**Aluminium vacancies, calculated outward shift of the neighbours and maximum shift of a host atom**

This record gives calculated outward shift of the neighbours and maximum shift of a host atom for 18 aluminium vacancies. The calculations were run in SevenNet with SevenNet-0.

| crystal | crystal structure | defect | mean outward shift of neighbours (Å) | max. shift of a host atom (Å) |
|---|---|---|---|---|
| Al4Bi2O9 | Pbam | Al vacancy (4-fold site), cell of 29 atoms | 0.184 | 1.029 |
| Al3In | I4/mmm | Al vacancy (site 1 of 2), cell of 35 atoms | -0.034 | 0.623 |
| Al3CuAg | P3m1 | Al vacancy (12-fold site), cell of 29 atoms | -0.099 | 0.608 |
| Al2In3P5 | R3m | Al vacancy (site 2 of 2), cell of 29 atoms | -0.241 | 0.545 |
| GaAlN2 | Cm | Al vacancy (site 3 of 3), cell of 23 atoms | 0.274 | 0.508 |
| Al3GaO6 | Cm | Al vacancy (site 1 of 3), cell of 29 atoms | 0.272 | 0.469 |
| Al5InAs6 | Cm | Al vacancy (site 3 of 5), cell of 35 atoms | -0.222 | 0.338 |
| Al5GaN6 | P3m1 | Al vacancy (site 5 of 5), cell of 47 atoms | 0.305 | 0.334 |
| AlF3 | Cmcm | Al vacancy (site 1 of 2), cell of 23 atoms | -0.019 | 0.275 |
| AlGaIn2O6 | R3 | Al vacancy, cell of 39 atoms | 0.201 | 0.243 |
| AlIn3O6 | R3 | Al vacancy, cell of 39 atoms | 0.224 | 0.237 |
| Y2ScAlN4 | P2/m | Al vacancy, cell of 31 atoms | 0.229 | 0.233 |
| YAl2Ge2 | P-3m1 | Al vacancy, cell of 29 atoms | 0.032 | 0.231 |
| TiNbAl6 | C2/m | Al vacancy (next to 8 Al, 1 Nb and 3 Ti), cell of 23 atoms | -0.037 | 0.198 |
| Al2Cu | P-3m1 | Al vacancy, cell of 26 atoms | -0.031 | 0.179 |
| Al4C3 | R-3m | Al vacancy (site 1 of 2), cell of 27 atoms | 0.091 | 0.155 |
| Al5Rh2 | P6_3/mmc | Al vacancy (next to 8 Al and 4 Rh), cell of 27 atoms | -0.048 | 0.155 |
| Al3NiRh2 | P-3m1 | Al vacancy (8-fold site), cell of 35 atoms | 0.018 | 0.057 |

The outward shift of the neighbours ranged from -0.241 Å for the Al vacancy in Al2In3P5 to 0.305 Å for the Al vacancy in Al5GaN6. The data showed no consistent trend between the maximum shift of a host atom and the outward shift of the neighbours. The maximum shift of a host atom of the Al vacancy in Al5InAs6 (0.338 Å) was close to that of the Al vacancy in Al5GaN6 (0.334 Å), while the outward shift of the neighbours differed markedly, at -0.222 Å and 0.305 Å.